### Density and mean nearest-neighbour distance of crystals of space group R3m

For 10 crystals of space group R3m, the table gives the density and mean nearest-neighbour distance. These are calculated values, obtained with MACE-MPA-0 in MACE 0.3.16. Note the difference in origin: the mean atomic mass follows from the formula, while the other values were calculated.

```
crystal     density (g/cm³)  mean nearest-neighbour distance (Å)  mean atomic mass (u)
Lu2CoPtSb2           10.850                               2.7180                141.25
Hf2Ti2N3              9.742                               2.1715                 70.68
Mg2Ag2CO              5.665                               2.2667                 48.73
CrAgSeS               5.560                               2.4695                 67.72
Ti4VCN4               5.439                               2.0973                 31.04
YAlO3                 5.286                               1.9777                 32.78
Zn4HgS5               4.817                               2.3745                 62.24
LiFeO2                3.915                               2.0902                 23.70
Mg3AlGaO6             3.558                               1.9620                 24.15
BeGeP2                3.364                               2.2147                 35.90
```

In most of the table, the mean atomic mass grows with the density, so that a higher density tends to come with a higher mean atomic mass. Ti4VCN4 and Zn4HgS5 go against the tendency. Although the density of Ti4VCN4 is higher (5.439 g/cm³ versus 4.817 g/cm³), its mean atomic mass is lower than that of Zn4HgS5 (31.04 u versus 62.24 u). One might expect Zn4HgS5 to be denser than Ti4VCN4, since its atoms are heavier. Each atom, however, occupies more room (21.457 Å³ compared with 9.478 Å³), and this is why Zn4HgS5 ends up less dense. The density ranges from 3.364 g/cm³ for BeGeP2 up to 10.850 g/cm³ for Lu2CoPtSb2.